### Calculated Drude plasma energy, product of resistivity and mean free path and formation energy of crystals of space group Pmm2

In the table below, 12 crystals of space group Pmm2 are listed together with their Drude plasma energy, product of resistivity and mean free path and formation energy, which were calculated with PBEsol using the unnamed code.

| crystal | Drude plasma energy (eV) | resistivity × mean free path (×10⁻¹⁶ Ω m²) | formation energy (eV/atom) |
|---|---|---|---|
| AgAu3 | 8.2 | 9.05 | -0.030 |
| Ag3Au | 8.2 | 9.29 | -0.034 |
| InAu3 | 7.5 | 10.67 | -0.106 |
| CuAgSn2 | 7.2 | 11.11 | 0.134 |
| Al2CuAg | 6.1 | 13.47 | -0.078 |
| AlBPN | 5.7 | 14.00 | -0.414 |
| AlCuRh2 | 5.4 | 9.34 | -0.397 |
| NiPtMo2 | 5.0 | 8.89 | -0.185 |
| AgPtW2 | 4.5 | 13.16 | 0.203 |
| NbWSiC | 4.3 | 13.60 | -0.108 |
| TiNbN2 | 4.0 | 10.76 | -1.437 |
| W2SiC | 3.8 | 13.96 | 0.056 |

The values of the Drude plasma energy and of the formation energy show no evident relation to each other in this table. The 5 crystals that contain silver have a mean formation energy of 0.039 eV/atom, the others one of -0.370 eV/atom.